The table below lists the change in volume per atom and distance to the site's neighbours of 13 point defects in crystals that contain oxygen, all calculated with r2SCAN+rVV10 in the unnamed plane-wave code.

```
crystal     crystal structure                      defect  change in volume (%)  mean distance to neighbours (Å)
MgZn2Hg3O6               P3m1  Al-doped, cell of 36 atoms                  -0.8                           1.8052
MoO3                     Pnma                    4.17% Ge                   2.3                           1.8601
RuO2                     Pa-3   N-doped, cell of 48 atoms                   0.1                           1.9181
MgZn3O4                 P-4m2   N-doped, cell of 32 atoms                  -0.1                           1.9339
ScTaO4                   P2/c                      25% Ir                  -0.6                           1.9702
HfO2                 P4_2/nmc                     6.25% W                  -0.7                           2.0223
Sr2RuO4                I4/mmm  Bi-doped, cell of 35 atoms                   4.0                           2.0902
MgAl2O4                  Cmcm                     4.17% S                   4.5                           2.1824
Ti2O                CdI2 type   S-doped, cell of 27 atoms                   3.8                           2.2669
Sc2O3                    C2/m  La-doped, cell of 30 atoms                   4.3                           2.3762
LuYGa2O6                 Imm2                    8.33% Cl                  11.3                           2.4819
La2Ti2O7               Cmc2_1                    7.14% As                  12.7                           2.5052
CaHf2PbO6                Imm2  Sr-doped, cell of 40 atoms                   0.8                           2.5501
```

The distance to the site's neighbours ranges from 1.8052 Å for Al-doped MgZn2Hg3O6 to 2.5501 Å for Sr-doped CaHf2PbO6. Compare the distance to the site's neighbours with the change in volume per atom: where one is larger, the other is usually larger too. Sr-doped CaHf2PbO6 and MgAl2O4 with 4.17% S go against this. The distance to the site's neighbours is larger for Sr-doped CaHf2PbO6 (2.5501 Å) than for MgAl2O4 with 4.17% S (2.1824 Å), whereas the change in volume per atom of Sr-doped CaHf2PbO6, 0.8 %, is smaller than that of MgAl2O4 with 4.17% S, 4.5 %. Split the table into the 3 crystals that contain magnesium and the rest. The mean distance to the site's neighbours is 1.9738 Å in the first group and 2.2041 Å in the second.